We calculated the densities of 20 crystals of four elements with r2SCAN, using the unnamed code, and collected the results in this table. The mean atomic mass column comes straight from the chemical formula, not from the calculations.

```
crystal      structure  density (g/cm³)  mean atomic mass (u)
ZrAlCN          P4/mmm              5.3                    36
AlInBP3             Cm              3.6                    41
CoNiRu2Si8         R3m              5.5                    45
Sr2LiReO6       P4/mmm              6.3                    46
Y2Sc3In3N8        Pmm2              6.3                    48
TiZnCo6C2       P4/mmm              8.0                    49
Si2Ge2SnC        I-4m2              4.8                    55
RbScSeO           Pmm2              3.5                    56
NaLaHf2O6       P4/mmm              7.5                    61
TiTaCN          P4/mmm             10.2                    64
Ga6SbAs2P3          Pm              4.8                    65
Zn3CdSe2S2         R3m              4.9                    66
CaHgSO          P6_3mc              6.0                    72
NbSnPb2O6       P4/mmm              8.8                    72
AlGaSbAs          Pmm2              4.7                    73
Zn2HgSeS2           Cm              5.8                    79
Si2Ge4SnPb          Cm              5.5                    84
LuY3Ni4Sb4       P-43m              7.7                    97
CdGeBiP            R3m              6.9                   106
Mg2CdHg2Te5     C222_1              5.7                   120
```

The highest density in the table belongs to TiTaCN, at 10.2 g/cm³, and the lowest density belongs to RbScSeO, at 3.5 g/cm³. Knowing the mean atomic mass of a crystal here doesn't tell you much about its density.

The 3 crystals that contain aluminium have a mean density of 4.5 g/cm³, the others one of 6.4 g/cm³. NbSnPb2O6 and AlGaSbAs have nearly the same mean atomic mass (72 u and 73 u), but clearly different values of density: 8.8 g/cm³ and 4.7 g/cm³.